# Calculated band gaps for crystals of three elements

This entry gives band gaps for 8 crystals of three elements. The values come from TPSS calculations in VASP. The calculations use structures relaxed beforehand with r2SCAN. The column for mean atomic mass is not computed. It is taken from the chemical formula.

<table>
<tr><th>crystal</th><th>band gap (eV)</th><th>mean atomic mass (u)</th></tr>
<tr><td>W2S5O (I4/mmm)</td><td>0.00</td><td>68</td></tr>
<tr><td>Cu2PdSn (P2_1/m)</td><td>0.00</td><td>88</td></tr>
<tr><td>VFeBi (half-Heusler)</td><td>0.47</td><td>105</td></tr>
<tr><td>BaCd2P2 (P-3m1)</td><td>0.83</td><td>85</td></tr>
<tr><td>K2PtC2 (P-3m1)</td><td>0.98</td><td>59</td></tr>
<tr><td>Si7SnC8 (Cm)</td><td>1.57</td><td>26</td></tr>
<tr><td>Si7GeC8 (Cm)</td><td>2.11</td><td>23</td></tr>
<tr><td>HfSnO4 (P-42_1m)</td><td>2.82</td><td>60</td></tr>
</table>

Mean atomic mass and band gap tend to move in opposite directions. Where the mean atomic mass is higher, the band gap is mostly smaller. An example that breaks the trend is HfSnO4, whose mean atomic mass of 60 u is higher than the 26 u of Si7SnC8, but whose band gap of 2.82 eV is larger than the 1.57 eV of Si7SnC8. Similar mean atomic mass does not mean similar band gap here. K2PtC2 and HfSnO4 have 59 u and 60 u, but 0.98 eV and 2.82 eV.